For 11 crystals of space group P4_2/mnm that contain oxygen, the mean nearest-neighbour distance and density were calculated with MACE-MPA-0+D3(BJ), using MACE 0.3.16. The results are collected in the table that follows. Mean atomic masses follow from the chemical formulas and are therefore not computed quantities.

| crystal | mean nearest-neighbour distance (Å) | density (g/cm³) | mean atomic mass (u) |
|---|---|---|---|
| CdO | 2.18 | 6.119 | 64.20 |
| ZrO2 | 2.12 | 5.190 | 41.07 |
| MgBi2O6 | 2.09 | 7.606 | 59.81 |
| HfO2 | 2.09 | 9.266 | 70.16 |
| SnO2 | 2.07 | 6.766 | 50.24 |
| ZnO | 1.96 | 5.309 | 40.69 |
| TiO2 | 1.95 | 4.220 | 26.62 |
| Al2TeO6 | 1.91 | 5.244 | 30.84 |
| SiO2 | 1.77 | 4.165 | 20.03 |
| SrLi4B2O6 | 1.65 | 2.776 | 17.92 |
| BeO | 1.61 | 2.941 | 12.51 |

Of all the entries, CdO shows the largest mean nearest-neighbour distance and BeO the smallest: 2.18 Å against 1.61 Å. Crystals with a larger mean nearest-neighbour distance tend, on the whole, to have a higher mean atomic mass as well. The tendency does not hold everywhere. For ZrO2, the mean nearest-neighbour distance is 2.12 Å, above the 2.09 Å of MgBi2O6, but the mean atomic mass of ZrO2, 41.07 u, is lower than that of MgBi2O6, 59.81 u. The mean nearest-neighbour distance shows no uniform trend in the series TiO2 1.95 Å, ZrO2 2.12 Å, HfO2 2.09 Å, even though only one element descends through its group.